Below are 8 films that contain fluorine. We calculated their band gap, mean nearest-neighbour distance and maximum atomic spin moment with r2SCAN, using the unnamed plane-wave code.

| crystal | crystal structure | film | band gap (eV) | mean nearest-neighbour distance (Å) | max. spin moment of an atom (μB) |
|---|---|---|---|---|---|
| Sr2Fe2Se2OF2(100) | I4/mmm | 4.0 Å | 0.34 | 2.309 | 3.388 |
| MgFeF4(100) | Cmmm | 6.7 Å | 0.99 | 1.957 | 3.347 |
| MnNiF6(11-20) | R-3 | 4.9 Å | 0.37 | 1.789 | 3.186 |
| LiCoF4(010) | P2_1/c | 4.8 Å | 1.18 | 1.824 | 2.945 |
| Ba3Ni3Br4F14(11-20) | – | 11 Å, Br at the surface | 0.00 | 2.011 | 1.803 |
| Cs2TlMoF6(110) | Fm-3m | 10.1 Å | 1.35 | 2.298 | 1.694 |
| Ba3Ni3Cl4F14(11-20) | – | 11 Å, Cl at the surface | 0.00 | 2.021 | 1.223 |
| LiCu2F5(001) | Cmcm | 9.7 Å | 0.80 | 1.867 | 0.765 |

Of all crystals in the table, Sr2Fe2Se2OF2(100) has the largest mean nearest-neighbour distance (2.309 Å). MnNiF6(11-20) has the smallest mean nearest-neighbour distance (1.789 Å). The band gap does not tell you much about the mean nearest-neighbour distance here. We see no clear trend.